### Computed values of mean nearest-neighbour distances for crystals that contain copper

The following table gives the calculated mean nearest-neighbour distances of 12 crystals that contain copper. The calculations were carried out with PBEsol in Quantum ESPRESSO. No calculation enters the mean atomic mass, which is fixed by the formula of each crystal.

\begin{tabular}{lrrr}
\hline
crystal & structure & mean atomic mass (u) & mean nearest-neighbour distance (Å) \\
\hline
BaCuAs & P-6m2 & 91.93 & 2.76 \\
ZrCu & P4/nmm & 77.39 & 2.68 \\
K2InCuCl6 & Fm-3m & 46.93 & 2.66 \\
CdCu & P4mm & 87.98 & 2.64 \\
CsCu2Br3 & Cmcm & 83.29 & 2.62 \\
Ni4CuAgSb2 & P4/mmm & 81.21 & 2.57 \\
Al3NiCu2 & P4/mmm & 44.46 & 2.52 \\
Al2GaCu2 & P3m1 & 50.16 & 2.45 \\
NiCu & C2/m & 61.12 & 2.44 \\
ZnCu2GeSe4 & I-42m & 72.62 & 2.39 \\
Na2Cu3AgCl6 & P31m & 46.43 & 2.36 \\
CuPb2N2 & I4/mmm & 101.19 & 2.04 \\
\hline
\end{tabular}

When the entries are compared, no systematic connection is found between the mean atomic mass and the mean nearest-neighbour distance. Among the crystals listed, BaCuAs has the largest mean nearest-neighbour distance, at 2.76 Å, whereas the smallest mean nearest-neighbour distance, 2.04 Å, belongs to CuPb2N2.